### Crystals of two elements compared by linear thermal expansion coefficient at 300 K and Young's modulus

The table below lists the linear thermal expansion coefficient at 300 K and Young's modulus of 9 crystals of two elements, as calculated with PBEsol in VASP.

```
crystal          linear thermal expansion at 300 K (×10⁻⁶/K)  Young's modulus (GPa)
ScN (P6_3/mmc)                                             5                    186
Al2O3 (C2/m)                                               4                    262
BaH2 (Pnma)                                               13                     43
YGa2 (P6/mmm)                                             13                    142
CdP4 (P2_1/c)                                              9                     78
YRh (CsCl type)                                           10                    102
PdSi (Pnma)                                                9                    179
PbCl2 (Pnma)                                              26                     28
SrZn5 (P6/mmm)                                            22                     93
```

In general, a higher Young's modulus goes together with a smaller linear thermal expansion coefficient at 300 K in this set, although the relation is not strict. The tendency does not hold for YGa2 and CdP4. With a Young's modulus of 142 GPa, YGa2 exceeds CdP4 (78 GPa) in this respect, but its linear thermal expansion coefficient at 300 K of 13 ×10⁻⁶/K is larger than that of CdP4, which is 9 ×10⁻⁶/K. The linear thermal expansion coefficient at 300 K ranges from 4 ×10⁻⁶/K for Al2O3 to 26 ×10⁻⁶/K for PbCl2.